Computed mean nearest-neighbour distance, degree of spin polarisation near the Fermi level and elastic constant C12 of crystals that contain barium

The table below collects the mean nearest-neighbour distance, degree of spin polarisation near the Fermi level and elastic constant C12 of 6 crystals that contain barium, all of which were calculated at the r2SCAN level with the unnamed plane-wave code.

| crystal | mean nearest-neighbour distance (Å) | degree of spin polarisation (%) | C12 (GPa) |
|---|---|---|---|
| Ba2SrRuO6 (R-3) | 2.1291 | 100.0 | 133.29 |
| Ba2TiRuO6 (P4/mmm) | 2.1449 | 83.6 | 97.80 |
| BaRuO3 (cubic perovskite) | 2.1772 | 54.4 | 94.87 |
| Ba2Fe2Se2OF2 (I4/mmm) | 2.4656 | 100.0 | 67.52 |
| Ba2Fe2H2Se2O (I4/mmm) | 2.4667 | 99.9 | 59.74 |
| Ba2Fe2Se2Cl2O (I4/mmm) | 2.6856 | 97.2 | 76.87 |

Taken together, the entries show the mean nearest-neighbour distance falling as the elastic constant C12 grows in most cases, so that a higher elastic constant C12 mostly goes with a smaller mean nearest-neighbour distance. One departure from the trend concerns Ba2Fe2Se2Cl2O and Ba2Fe2Se2OF2. Although the elastic constant C12 of Ba2Fe2Se2Cl2O is higher, at 76.87 GPa compared with 67.52 GPa, its mean nearest-neighbour distance is larger, 2.6856 Å against 2.4656 Å.

For the 3 crystals that contain selenium, the mean elastic constant C12 comes to 68.04 GPa, and for the remaining crystals to 108.65 GPa. Ba2Fe2H2Se2O has the lowest elastic constant C12 in the table, 59.74 GPa, whereas that of Ba2SrRuO6, 133.29 GPa, is the highest.